# Calculated refractive index at 193 nm and volume per atom of crystals of three elements

For 11 crystals of three elements, the refractive index at 193 nm and volume per atom were calculated with PBEsol in VASP 6.6.1. The values are given below. The mean atomic mass is not a calculated result. It follows from the formula.

```
crystal   structure  refractive index at 193 nm  mean atomic mass (u)  volume per atom (Å³)
BeGeP2        I-42d                       1.444                  35.9                17.257
Li3BiO4       I-43m                       2.138                  36.7                10.250
Si3Sn3N8         Pm                       2.561                  39.5                13.226
FeRuSi4        Pmma                       2.322                  44.9                13.232
BaTiO3         P4mm                       2.185                  46.6                12.655
SrSnO3       I4/mcm                       2.474                  50.9                13.266
Ta2MoO8        Cmm2                       1.583                  53.3                13.804
HgSiSe       P2_1/m                       1.406                 102.5                21.986
ZnPbSe2      P4/mmm                       1.135                 107.6                23.844
In6FeOs      Pmn2_1                       0.748                 116.9                21.393
ZnPb3Se4      Pm-3m                       1.086                 125.4                26.269
```

- Crystals with a higher refractive index at 193 nm mostly have a smaller volume per atom.
- SrSnO3 and Li3BiO4 run against this. SrSnO3 has the higher refractive index at 193 nm (2.474 against 2.138), but its volume per atom, 13.266 Å³, is larger than the 10.250 Å³ of Li3BiO4.
- A mean refractive index at 193 nm of 1.209 is found for the 3 crystals that contain selenium, against 1.932 for the rest.